**Calculated minimum direct gaps for crystals that contain zinc**

Calculated with G0W0@PBE in VASP 6.6.1, the minimum direct gaps of 19 crystals that contain zinc are collected in the table below. All calculations use structures previously relaxed with PBEsol. Unlike the other columns, the mean atomic mass follows directly from the formula.

```
crystal	minimum direct gap (eV)	mean atomic mass (u)
HgZnTe2 (P-4m2)	0.7	130.3
ZnHgS2 (P6_3mc)	1.0	82.5
ZnBeHgTe3 (P3m1)	1.2	109.6
Zn2HgSeS2 (P3m1)	1.3	79.1
Zn4TeSe3 (P3m1)	1.4	78.3
ZnSe (P6_222)	1.6	72.2
ZnPbSe2 (P-4m2)	1.7	107.6
Sc2ZnSnO6 (P-6m2)	2.0	37.0
CaZn3O4 (P3m1)	2.4	37.5
LiZnP (half-Heusler)	2.4	34.4
MgZn3O4 (P3m1)	2.5	35.6
MgZnTe2 (P-4m2)	2.6	86.2
Zn2SeS (P3m1)	2.7	60.4
MgZnFeH6 (F-43m)	2.8	16.8
KLaZnH6 (P3m1)	3.5	27.7
HfZn2GeO6 (R3)	4.8	47.8
Mg2ZnO3 (Immm)	5.5	27.0
ZnBe3O4 (I-42m)	6.8	19.6
ZnSO4 (F-43m)	7.9	26.9
```

In most pairs, the crystal with the higher mean atomic mass has the smaller minimum direct gap. Compare MgZnTe2 with ZnSe: the mean atomic mass is 86.2 u against 72.2 u, while the minimum direct gap is 2.6 eV against 1.6 eV, so MgZnTe2 has the larger minimum direct gap despite the higher mean atomic mass. Split by whether they contain oxygen, the crystals differ in mean minimum direct gap: 4.6 eV for those 7, 1.9 eV for the others.